This table collects calculated ionisation energy, electron affinity and band gap for 9 single layers. The calculations were carried out in VASP 6.6.1 with HSE06. Prior to the calculations reported here, each structure was relaxed with rev-vdW-DF2.

```
crystal,ionisation energy (eV),electron affinity (eV),band gap (eV)
BSb,4.74,4.142,0.6
BP,5.42,4.039,1.4
MnZnBr4,7.26,3.533,3.7
NiO2,9.82,6.825,3.0
BN,6.64,1.002,5.6
SnO,6.00,2.602,3.4
BAs,5.21,4.019,1.2
ZnBi2Te4,5.27,4.296,1.0
GeC,5.26,2.379,2.9
```

On the whole, crystals with a larger band gap also have a higher ionisation energy, although the pattern is not perfect. BN goes against this. Its band gap is larger than that of NiO2 (5.6 eV against 3.0 eV), yet its ionisation energy is lower (6.64 eV against 9.82 eV). Of the crystals in the table, BN has the largest band gap (5.6 eV) and BSb has the smallest band gap (0.6 eV).